Density and lattice parameter a: values for crystals with the fcc structure

For each of 6 crystals with the fcc structure, the table records the density and lattice parameter a as calculated with r2SCAN+SOC in the unnamed code.

| crystal | density (g/cm³) | a (Å) |
|---|---|---|
| Cu | 9.2 | 3.577 |
| Pd | 11.8 | 3.910 |
| Pt | 21.2 | 3.941 |
| Al | 2.8 | 3.988 |
| Ag | 10.4 | 4.103 |
| Au | 18.8 | 4.111 |

No crystal in the table exceeds the lattice parameter a of Au, which is 4.111 Å, and none falls below that of Cu, which is 3.577 Å. Sorting the crystals by lattice parameter a leaves the density without any clear pattern. The lattice parameters a of Ag and Au, 4.103 Å and 4.111 Å, are nearly equal, whereas their densities, 10.4 g/cm³ and 18.8 g/cm³, are distinctly apart.